Band gaps of crystals that contain phosphorus

This table covers 12 crystals that contain phosphorus. Its columns give the band gaps, computed with AM05 using Quantum ESPRESSO 7.5. The atoms were not relaxed in these runs. That step had been done before, with PBE. The mean atomic mass is not a calculated result. It follows directly from the formula.

```
crystal               mean atomic mass (u)  band gap (eV)
AlGa4P5 (I-4m2)                      46.07          1.547
Al4As3P (Cm)                         45.46          1.402
Al4As3P (R3m)                        45.46          1.368
BaMg2P2 (P-3m1)                      49.58          1.118
K4CdP2 (R-3m)                        47.25          0.879
GaBPN (R3m)                          31.38          0.592
Ga4As3P (R3m)                        66.83          0.362
GaInAsP (I2_12_12_1)                 72.61          0.251
Pb3P2N2 (Pm)                        101.65          0.000
TaNbAsP (Pc)                         94.94          0.000
La2Be3AsP3 (P-6m2)                   52.52          0.000
In4As3P (R3m)                        89.38          0.000
```

Now compare the band gap with the mean atomic mass. Crystals whose band gap is larger mostly have a lower mean atomic mass. This is a tendency, not a strict rule. Not every pair follows this. For AlGa4P5, the band gap is 1.547 eV, above the 0.592 eV of GaBPN. But the mean atomic mass of AlGa4P5 is 46.07 u, which is higher than the 31.38 u of GaBPN. Look at the 3 crystals that contain aluminium. On average their band gap is 1.439 eV. For the rest it is 0.356 eV. One thing to remember: band gaps from AM05 are usually smaller than measured ones.